## Computed change in volume per atom and substitution energy across oxygen-doped crystals

The values below are change in volume per atom and substitution energy of 13 oxygen-doped crystals, computed with PBEsol as implemented in the unnamed code.

| crystal | crystal structure | defect | change in volume (%) | substitution energy (eV) |
|---|---|---|---|---|
| Cu2ZnSnSe4 | I-42m | O-doped, cell of 32 atoms | −3.49 | −0.516 |
| CdAg2SnSe2S2 | Fmm2 | O-doped, cell of 32 atoms | −2.44 | −0.455 |
| K4Br3Cl | Im-3m | O-doped, cell of 32 atoms | −2.04 | 3.045 |
| Sc7Cl10 | C2/m | O-doped, cell of 34 atoms | −1.08 | −2.431 |
| Y4TaN5 | I4 | O-doped, cell of 40 atoms | −0.43 | −2.217 |
| ScAlN2 | P3m1 | O-doped, cell of 36 atoms | −0.07 | −1.756 |
| Nb4N5 | I4/m | O-doped, cell of 36 atoms | 0.22 | −1.807 |
| ScInN2 | Cm | O-doped, cell of 36 atoms | 0.68 | −2.116 |
| MgF2 | rutile | O-doped, cell of 24 atoms | 0.82 | 4.059 |
| Ga3AlN4 | P3m1 | O-doped, cell of 32 atoms | 1.22 | −0.607 |
| Ga6PN5 | Cm | O-doped, cell of 24 atoms | 1.31 | −1.198 |
| ThB2C | R-3m | O-doped, cell of 24 atoms | 1.57 | −0.059 |
| AlGa5P3N3 | P3m1 | O-doped, cell of 36 atoms | 2.19 | −1.705 |

The highest substitution energy in the table belongs to O-doped MgF2 (4.059 eV), the lowest to O-doped Sc7Cl10 (−2.431 eV). The data give no sign of a clear connection between substitution energy and change in volume per atom.

Defect energies are for neutral defects, with atoms exchanged with the pure elements.